# Calculated minimum direct gap, electron affinity and ionisation energy of films with (100) faces

We calculated the minimum direct gap, electron affinity and ionisation energy of 12 films with (100) faces with rSCAN, using VASP 6.6.1, and list them in the following table. Before the property calculations, each structure was relaxed with PBEsol.

```
crystal	crystal structure	film	minimum direct gap (eV)	electron affinity (eV)	ionisation energy (eV)
Al3SbAs2(100)	Imm2	8.3 Å	1.5	4.23	5.50
ZnGeN2(100)	Pna2_1	8.2 Å	1.5	4.29	5.77
ZrSe2(100)	Pca2_1	13.3 Å	1.2	3.24	4.28
Al2AsP(100)	Pmn2_1	5.9 Å	0.6	5.20	5.73
Pb2SeS(100)	Pmn2_1	8.6 Å	1.4	3.46	4.71
YNbO4(100)	P2_1	10.2 Å	3.1	4.09	7.15
Si5Sn(100)	I-4m2	7.9 Å, H-capped	1.0	3.63	4.67
SnO2(100)	P4_2/mnm	11.9 Å	2.0	6.59	8.52
GeO2(100)	rutile	6.6 Å	3.0	6.05	8.95
Ga3Sb2As(100)	I-4m2	8.4 Å	0.7	4.15	4.81
Ga2O3(100)	–	12 Å, Ga at the surface	2.9	4.58	7.45
Si3Ge(100)	Fmm2	11.7 Å, H-capped	1.1	3.69	4.73
```

Crystals with a larger minimum direct gap tend to have a higher ionisation energy as well. Exceptions exist. One is ZrSe2(100), whose minimum direct gap of 1.2 eV is larger than the 0.6 eV of Al2AsP(100), while its ionisation energy of 4.28 eV is lower than the 5.73 eV of Al2AsP(100). The 4 crystals that contain oxygen have a mean minimum direct gap of 2.8 eV, the others one of 1.1 eV. YNbO4(100) has the largest minimum direct gap (3.1 eV) and Al2AsP(100) the smallest minimum direct gap (0.6 eV).